The table collects rev-vdW-DF2 results from Quantum ESPRESSO 7.5 for the maximum shift of a host atom and defect formation energy of 8 point defects in crystals that contain selenium.

| crystal | crystal structure | defect | max. shift of a host atom (Å) | defect formation energy (eV) |
|---|---|---|---|---|
| MoSe2 | P6_3/mmc | Mo interstitial, cell of 25 atoms | 1.04 | 5.2 |
| WSe2 | P6_3/mmc | Se interstitial, +0.5% biaxial strain in the (0001) plane, cell of 25 atoms | 0.33 | 4.8 |
| NbW3Se7S | P3m1 | W-on-Se antisite (site 7 of 7), cell of 36 atoms | 0.33 | 4.7 |
| WMo3Te6Se2 | Pmm2 | Te interstitial, cell of 25 atoms | 2.84 | 3.4 |
| TaNbSeS3 | P3m1 | C interstitial, cell of 25 atoms | 0.20 | 3.1 |
| MgIn2Se4 | R-3m | In interstitial, cell of 29 atoms | 0.17 | 1.4 |
| GeSe | R3m | Ge-on-Se antisite, cell of 32 atoms | 0.09 | 1.3 |
| MoSeS | P-6m2 | Se-on-S antisite, +2% biaxial strain in the (0001) plane, cell of 24 atoms | 0.03 | 0.4 |

A higher defect formation energy largely goes together with a larger maximum shift of a host atom, though not for every pair of crystals. The tendency does not hold for the Se interstitial in WSe2 and the Te interstitial in WMo3Te6Se2. With a defect formation energy of 4.8 eV, the Se interstitial in WSe2 exceeds the Te interstitial in WMo3Te6Se2 (3.4 eV) in this respect, but its maximum shift of a host atom of 0.33 Å is smaller than that of the Te interstitial in WMo3Te6Se2, which is 2.84 Å.

Crystals that contain tungsten, 3 in number, reach a mean defect formation energy of 4.3 eV, while the others reach 2.3 eV. Of all crystals listed, the Mo interstitial in MoSe2 shows the highest defect formation energy, at 5.2 eV, while the Se-on-S antisite in MoSeS shows the lowest, at 0.4 eV.

Each defect is neutral, and its energy refers to exchange of atoms with the pure elements.